The volume per atom, formation energy and net spin moment per atom outside the frozen 4f shells in this table belong to 10 crystals that contain erbium and result from calculations with PBE in VASP. The mean atomic mass is not a result of the calculations. It follows directly from the formula. Compared with measurements, PBE typically gives slightly larger volumes and therefore slightly lower densities.

| crystal | volume per atom (Å³) | formation energy (eV/atom) | mean atomic mass (u) | net moment per atom, without frozen 4f (μB) |
|---|---|---|---|---|
| ErMn9Cd2 (P4/mbm) | 14.9 | 0.160 | 74 | 0.02 |
| ErFe5Sn (Pnma) | 14.9 | -0.107 | 81 | 1.42 |
| Er2Fe3Sn5 (Ibam) | 20.5 | -0.180 | 110 | 0.40 |
| ErFe9Si4 (I4/mcm) | 12.2 | -0.389 | 56 | 0.54 |
| Er4Mn7Si6 (Im-3m) | 16.2 | -0.435 | 72 | 0.56 |
| Nd5Er2Mn8Si10 (Cmmm) | 18.1 | -0.494 | 71 | 0.00 |
| Er3V2MnGe6 (Cmmm) | 18.0 | -0.539 | 91 | 0.00 |
| ErMnSi (Pnma) | 18.0 | -0.550 | 83 | 0.00 |
| ErCo6Si6 (P6/mmm) | 12.3 | -0.566 | 53 | 0.00 |
| ErGaNi (Pnma) | 17.6 | -0.656 | 99 | 0.00 |

As the net spin moment per atom outside the frozen 4f shells rises, the formation energy tends to rise too. The tendency breaks for Er4Mn7Si6 and ErMn9Cd2. With 0.56 μB against 0.02 μB, the net spin moment per atom outside the frozen 4f shells of Er4Mn7Si6 is larger, yet its formation energy (-0.435 eV/atom) is lower than that of ErMn9Cd2 (0.160 eV/atom).